Minimum direct gaps for a set of crystals that contain antimony

The minimum direct gaps listed here for 7 crystals that contain antimony are calculated values (PBEsol0, VASP 6.6.1). The calculations use structures relaxed previously with PBE+D3(BJ). The mean atomic mass follows directly from each formula and is not an output of the calculations.

| crystal | structure | mean atomic mass (u) | minimum direct gap (eV) |
|---|---|---|---|
| Sb4Te3Se3 | Pm | 110.68 | 1.510 |
| CuSbCl2F2 | Pmn2_1 | 49.03 | 2.997 |
| BiSb3Te6 | Pm | 133.99 | 0.782 |
| BiSbSe3 | P2_1/m | 113.53 | 0.911 |
| BiSbTe3 | P2_1/m | 142.71 | 0.925 |
| BiSbS3 | P2_1/m | 85.38 | 1.525 |
| CuSbBr2F2 | Pmn2_1 | 63.85 | 2.817 |

The minimum direct gap is largest for CuSbCl2F2 (2.997 eV) and smallest for BiSb3Te6 (0.782 eV). A higher mean atomic mass generally goes with a smaller minimum direct gap here, though not in every case.

Not every pair fits. Although the mean atomic mass of BiSbTe3 is higher than that of BiSb3Te6 (142.71 u, 133.99 u), its minimum direct gap, 0.925 eV, is larger than the 0.782 eV of BiSb3Te6. Averaged over the 4 crystals that contain bismuth, the minimum direct gap is 1.036 eV, against 2.441 eV for the rest.